Calculations with PET-OMat-S in UPET provided the density and mean nearest-neighbour distance of 14 crystals of space group Fmmm that contain cobalt, which are presented in the following table. The mean atomic mass requires no calculation of the kind reported here, since it is fixed by the chemical formula. These calculations do not indicate whether each crystal can be produced. Some of the crystals considered exist only on paper.

```
crystal        density (g/cm³)  mean nearest-neighbour distance (Å)  mean atomic mass (u)
BaCo2CO                  5.377                               2.0851                  56.6
Mn3ZnGa2Co2N2            7.561                               2.0636                  51.6
FeCoB                    7.877                               2.1303                  41.9
MnFe3Co2Ni2              8.169                               2.4731                  57.2
Fe4Co                    8.188                               2.4518                  56.5
CoNiB                    8.222                               2.1199                  42.8
Fe5Co2                   8.237                               2.4506                  56.7
Fe2Co                    8.238                               2.4470                  56.9
Fe3Co2                   8.289                               2.4467                  57.1
Hf3Co4Ni2Si6             8.726                               2.3662                  70.5
Fe2Co3Ni3                8.772                               2.4826                  58.1
CoRuB                    9.339                               2.2286                  56.9
Co7Ir                   10.997                               2.4760                  75.6
CoW2                    16.629                               2.5539                 142.2
```

Crystals with a higher mean atomic mass tend to have a larger mean nearest-neighbour distance as well, although the trend is not without exceptions. One departure from the trend concerns Hf3Co4Ni2Si6 and Fe4Co. With 70.5 u against 56.5 u, Hf3Co4Ni2Si6 has the higher mean atomic mass, but its mean nearest-neighbour distance (2.3662 Å) is smaller than that of Fe4Co (2.4518 Å). A further exception concerns BaCo2CO and FeCoB: BaCo2CO has the higher mean atomic mass (56.6 u against 41.9 u), yet its mean nearest-neighbour distance is smaller than that of FeCoB (2.0851 Å against 2.1303 Å). CoW2 shows the largest mean nearest-neighbour distance in the set, 2.5539 Å, while the smallest mean nearest-neighbour distance, 2.0636 Å, is found for Mn3ZnGa2Co2N2.